Using MACE 0.3.16, the volume per atom and density were calculated at the MACE-MPA-0 level for 10 crystals of four elements, and the values are summarised in the following table. The mean atomic mass is not a calculated quantity but follows directly from the chemical formula.

| crystal | structure | mean atomic mass (u) | volume per atom (Å³) | density (g/cm³) |
|---|---|---|---|---|
| Hf3V3Al6C10 | P-3m1 | 44.1 | 11.108 | 6.59 |
| Lu2AlGaO6 | C2/m | 54.3 | 11.197 | 8.05 |
| Co3Ni3Si2Ge | Pm | 53.5 | 11.475 | 7.75 |
| ZrCd2SiO6 | Fm-3m | 44.0 | 11.559 | 6.32 |
| Sr2FeSnO6 | P4/mmm | 44.6 | 12.959 | 5.71 |
| CrMoSiGe | P2_1 | 62.2 | 14.351 | 7.19 |
| NaCu4S3O | P3m1 | 43.3 | 16.110 | 4.46 |
| GaCuSeO | R3m | 57.1 | 17.085 | 5.55 |
| Al3In2P4N | Cm | 44.8 | 20.121 | 3.70 |
| SrCaBr3Cl | R3m | 67.1 | 31.230 | 3.57 |

The volume per atom broadly decreases as the density increases across the table. Co3Ni3Si2Ge and Hf3V3Al6C10 depart from this pattern: with 7.75 g/cm³ against 6.59 g/cm³, Co3Ni3Si2Ge has the higher density, yet its volume per atom of 11.475 Å³ is larger than the 11.108 Å³ found for Hf3V3Al6C10. The mean atomic mass of Co3Ni3Si2Ge, 53.5 u, exceeds that of Hf3V3Al6C10, 44.1 u, by enough to outweigh its larger volume per atom, so Co3Ni3Si2Ge is the denser crystal. CrMoSiGe and ZrCd2SiO6 likewise run against the trend, since CrMoSiGe has the higher density (7.19 g/cm³ against 6.32 g/cm³) but a larger volume per atom (14.351 Å³ against 11.559 Å³). Although CrMoSiGe has the larger volume per atom, it is the denser of the two because its atoms are heavier on average, 62.2 u against 44.0 u for ZrCd2SiO6. The mean density is 7.09 g/cm³ for the 3 crystals that contain silicon and 5.38 g/cm³ for those that do not.